**Computed outward shift of the neighbours, gap between filled and empty levels and maximum shift of a host atom of selected sulfur vacancies**

Values of outward shift of the neighbours, gap between filled and empty levels and maximum shift of a host atom were computed with PBEsol in VASP for 15 sulfur vacancies. They are listed below.

```
crystal      crystal structure                                                                             defect  mean outward shift of neighbours (Å)  gap between filled and empty levels (eV)  max. shift of a host atom (Å)
SnS2                         –                                                 S vacancy, sheet, cell of 35 atoms                                  0.09                                      0.67                          0.565
AlInS3                P6_3/mmc                                          S vacancy (4-fold site), cell of 29 atoms                                  0.02                                      1.00                          0.988
ZrSiS                   P4/nmm                                                        S vacancy, cell of 23 atoms                                  0.02                                      0.00                          0.050
Zn3Cd2Se2S3                R3m                                          S vacancy (site 2 of 3), cell of 29 atoms                                  0.01                                      1.37                          0.785
PtS2                         –                                                 S vacancy, sheet, cell of 35 atoms                                 -0.01                                      0.77                          0.049
CoSbS                    P2_13                                                        S vacancy, cell of 23 atoms                                 -0.03                                      0.06                          0.318
CrCuS2                     R3m                                          S vacancy (4-fold site), cell of 27 atoms                                 -0.04                                      0.18                          0.141
Pb3SeS2                  P-3m1                                          S vacancy (site 2 of 2), cell of 35 atoms                                 -0.07                                      0.13                          0.084
Hg4SeS3                  P-43m                                                        S vacancy, cell of 31 atoms                                 -0.08                                      0.46                          0.782
MgZn2SeS2                 P3m1                                         S vacancy (next to 4 Zn), cell of 23 atoms                                 -0.10                                      1.53                          0.705
CdBiS2Br                  C2/m                                          S vacancy (4-fold site), cell of 29 atoms                                 -0.12                                      0.99                          0.327
MgZn3S4                   P3m1  S vacancy (site 1 of 4), +1% biaxial strain in the (0001) plane, cell of 31 atoms                                 -0.18                                      1.62                          0.666
Cd2SeS                    P3m1                                                        S vacancy, cell of 35 atoms                                 -0.23                                      1.25                          0.733
Al2CdS4                    I-4                                                        S vacancy, cell of 34 atoms                                 -0.37                                      2.23                          0.810
MnCd4S5                    R3m                                          S vacancy (site 1 of 5), cell of 29 atoms                                 -0.42                                      0.39                          0.679
```

Crystals with a larger maximum shift of a host atom mostly also have a larger gap between filled and empty levels. One exception is the S vacancy in AlInS3. Its maximum shift of a host atom is larger than that of the S vacancy in MgZn3S4 (0.988 Å against 0.666 Å), but its gap between filled and empty levels, 1.00 eV, is smaller than that of the S vacancy in MgZn3S4, 1.62 eV.

Of all crystals in the table, the S vacancy in AlInS3 has the largest maximum shift of a host atom, at 0.988 Å. The S vacancy in PtS2 has the smallest, at 0.049 Å. Although the S vacancy in MgZn3S4 and the S vacancy in MnCd4S5 are close in maximum shift of a host atom, at 0.666 Å and 0.679 Å, their gap between filled and empty levels values of 1.62 eV and 0.39 eV are clearly different.